Below are 9 crystals of three elements. The columns give their elastic constant C11, shear modulus and Debye temperature. These values come from r2SCAN calculations in the unnamed plane-wave code.

| crystal | C11 (GPa) | shear modulus (GPa) | elastic Debye temperature (K) |
|---|---|---|---|
| Ti3NbN4 (P4/mmm) | 528.7 | 184 | 841.0 |
| YGaN2 (P4/mmm) | 336.1 | 114 | 609.7 |
| NbAl5Ir2 (I4/mmm) | 318.7 | 110 | 481.0 |
| BaSnO3 (cubic perovskite) | 292.3 | 103 | 517.2 |
| BaTaO3 (cubic perovskite) | 369.6 | 98 | 461.3 |
| MoSiC2 (P3m1) | 356.4 | 91 | 609.4 |
| ZrHfS4 (I-4m2) | 202.6 | 34 | 313.4 |
| FeCu3Se4 (P-43m) | 58.6 | 18 | 214.2 |
| ZnHg3Se4 (P-43m) | 65.5 | 16 | 164.2 |

The elastic constant C11 ranges from 58.6 GPa to 528.7 GPa. The low end is FeCu3Se4. The high end is Ti3NbN4. The Debye temperature mostly grows with the elastic constant C11. A few crystals may break this pattern. An exception: BaTaO3 has an elastic constant C11 of 369.6 GPa, above the 336.1 GPa of YGaN2. Its Debye temperature, 461.3 K, is lower than the 609.7 K of YGaN2.